The table lists the calculated electron affinity and band gap of 11 films that contain yttrium. All values were obtained with PBE in CP2K.

\begin{tabular}{lrrrr}
\hline
crystal & crystal structure & film & electron affinity (eV) & band gap (eV) \\
\hline
Y3C2I(11-20) & P-3m1 & 7.5 Å & 2.303 & 0.5 \\
YTaO4(001) & P2\_1 & 10.8 Å & 0.916 & 2.6 \\
YAl6In2N9(11-20) & – & 10 Å, Y at the surface & 2.550 & 1.5 \\
Y2O3(0001) & R-3c & 10.1 Å & 1.016 & 2.4 \\
YSc4N5(100) & C2/m & 9.4 Å & 3.177 & 0.6 \\
LuYSe2F2(11-20) & R-3m & 6.1 Å & 2.898 & 1.9 \\
LaYO3(11-20) & P3m1 & 7.6 Å & 1.258 & 2.9 \\
CsKY2F8(11-20) & – & 8 Å, Cs at the surface & 0.938 & 6.4 \\
KYS2(11-20) & R-3m & 6.1 Å & 2.484 & 1.8 \\
Y2Te2O(11-20) & P-6m2 & 4.0 Å & 3.431 & 0.7 \\
Y2ScNbO7(010) & Cm & 14.4 Å & 1.738 & 3.7 \\
\hline
\end{tabular}

With 3.431 eV, Y2Te2O(11-20) has the largest electron affinity of all crystals in the table, whereas the electron affinity of YTaO4(001) is smallest, at 0.916 eV. In general, a larger band gap is accompanied by a smaller electron affinity. Counter to this tendency, the electron affinity of LuYSe2F2(11-20) (2.898 eV) is larger than that of Y3C2I(11-20) (2.303 eV), even though the band gap of LuYSe2F2(11-20) is larger (1.9 eV vs 0.5 eV). The tendency is also not followed by Y2ScNbO7(010) and YTaO4(001). A larger band gap is computed for Y2ScNbO7(010) (3.7 eV) than for YTaO4(001) (2.6 eV), whereas the electron affinity of Y2ScNbO7(010), 1.738 eV, is larger than that of YTaO4(001), 0.916 eV.